The following table summarises calculated surface energy, work function and density of states near the Fermi level for 9 films that contain copper, obtained with PBEsol in Quantum ESPRESSO.

```
crystal        crystal structure    film  surface energy (J/m²)  work function (eV)  DOS within 0.2 eV of the Fermi level (states/eV per atom)
Al3Cu(10-10)               P-3m1   7.3 Å                   0.76                 3.9                                                       0.32
CuAu3Sn4(100)               C2/m  16.1 Å                   1.04                 4.6                                                       0.44
La2CuO4(100)              I4/mmm   9.9 Å                   1.07                 4.3                                                       0.19
MnCuAs(100)               P4/nmm   3.5 Å                   1.13                 4.3                                                       0.72
AlCu(110)                 P4/mmm   7.9 Å                   1.28                 4.5                                                       0.35
LaAl3Cu(100)                I4mm   6.4 Å                   1.45                 3.9                                                       0.67
Al4CuRu(100)              P2_1/m   8.2 Å                   1.58                 4.5                                                       0.46
Al2CuRu(110)              P4/mmm   4.3 Å                   1.92                 4.8                                                       0.63
CoNiCu(010)                 Imm2   8.8 Å                   2.45                 4.9                                                       1.17
```

The density of states near the Fermi level and the surface energy broadly rise together. Where the density of states near the Fermi level is higher, the surface energy is usually higher too. The trend does not hold for every pair. For MnCuAs(100) the density of states near the Fermi level is 0.72 states/eV per atom, higher than the 0.46 states/eV per atom of Al4CuRu(100), but the surface energy of MnCuAs(100) is 1.13 J/m², which is lower than the 1.58 J/m² found for Al4CuRu(100). The surface energy ranges from 0.76 J/m² for Al3Cu(10-10) to 2.45 J/m² for CoNiCu(010).